# Minimum direct gaps across crystals of space group I-4m2

I ran HSE06 calculations in VASP for 12 crystals of space group I-4m2, and the table collects the resulting minimum direct gaps. The atomic positions and cell shapes were taken from a prior r2SCAN relaxation. Unlike the other columns, the mean atomic mass does not depend on the calculations. It is given by the formula.

| crystal | mean atomic mass (u) | minimum direct gap (eV) |
|---|---|---|
| MgHg4Te5 | 146.5 | 0.45 |
| MgCd4Se5 | 86.9 | 1.85 |
| LuScAs2O8 | 41.5 | 5.95 |
| ZrTiO4 | 33.8 | 4.06 |
| Ga2CuAsS2 | 57.0 | 1.20 |
| Sc2H2C | 20.8 | 2.38 |
| Al2BP3 | 26.3 | 1.88 |
| Al2InSb3 | 89.0 | 1.54 |
| MgHg4Se5 | 122.2 | 0.43 |
| Sc3Si2N3O4 | 24.8 | 3.51 |
| In3P2N | 70.1 | 0.34 |
| Al3Ga2Sb5 | 82.9 | 1.29 |

Of all the entries, LuScAs2O8 comes out with the largest minimum direct gap (5.95 eV) and In3P2N with the smallest (0.34 eV). On the whole, the minimum direct gap goes down as the mean atomic mass goes up: where the mean atomic mass is higher, the minimum direct gap is usually smaller. MgCd4Se5 and Ga2CuAsS2 are a case where the trend breaks. Although MgCd4Se5 has the higher mean atomic mass, at 86.9 u versus 57.0 u, its minimum direct gap is larger, at 1.85 eV versus 1.20 eV. Sc2H2C and LuScAs2O8 break the pattern as well. Although LuScAs2O8 has the higher mean atomic mass (41.5 u, compared with 20.8 u for Sc2H2C), its minimum direct gap of 5.95 eV is larger than the 2.38 eV of Sc2H2C. If you take only the 3 crystals that contain oxygen, their mean minimum direct gap is 4.51 eV. For the others it is 1.26 eV.